# Computed density and volume per atom for crystals that contain tellurium

We ran PBE+U calculations in VASP 6.6.1 for 8 crystals that contain tellurium. The table shows the resulting density and volume per atom. The column with mean atomic mass needs no calculation. The formula fixes it.

<table>
<tr><th>crystal</th><th>structure</th><th>density (g/cm³)</th><th>mean atomic mass (u)</th><th>volume per atom (Å³)</th></tr>
<tr><td>Eu2TeS</td><td>P4/mmm</td><td>6.0</td><td>115.90</td><td>32.270</td></tr>
<tr><td>MgZnTe2</td><td>P3m1</td><td>4.5</td><td>86.22</td><td>31.800</td></tr>
<tr><td>Pb2TeS</td><td>P4/mmm</td><td>7.6</td><td>143.51</td><td>31.489</td></tr>
<tr><td>Sn3Te2S</td><td>P-3m1</td><td>5.9</td><td>107.23</td><td>29.932</td></tr>
<tr><td>Zn5CdTe3Se3</td><td>P3m1</td><td>5.4</td><td>88.25</td><td>26.993</td></tr>
<tr><td>Zn2TeS</td><td>R3m</td><td>4.9</td><td>72.60</td><td>24.376</td></tr>
<tr><td>Zn2TeS</td><td>P-4m2</td><td>5.0</td><td>72.60</td><td>24.250</td></tr>
<tr><td>Ge2TeS</td><td>P4/mmm</td><td>5.3</td><td>76.23</td><td>24.009</td></tr>
</table>

In most cases, the crystal with the higher density also has the higher mean atomic mass. The trend fails for Zn2TeS (P-4m2) and MgZnTe2. Zn2TeS (P-4m2) has the higher density of the two, 5.0 g/cm³ against 4.5 g/cm³. Still, its mean atomic mass is lower, at 72.60 u against 86.22 u. Why is MgZnTe2 less dense than Zn2TeS (P-4m2) when its atoms are heavier? Its atoms take up more room: 31.800 Å³ per atom against 24.250 Å³. Density is mean atomic mass over volume per atom. Crystals that contain zinc (4 of them) average 5.0 g/cm³ in density, the rest 6.2 g/cm³. The highest density is found for Pb2TeS (7.6 g/cm³), the lowest density for MgZnTe2 (4.5 g/cm³).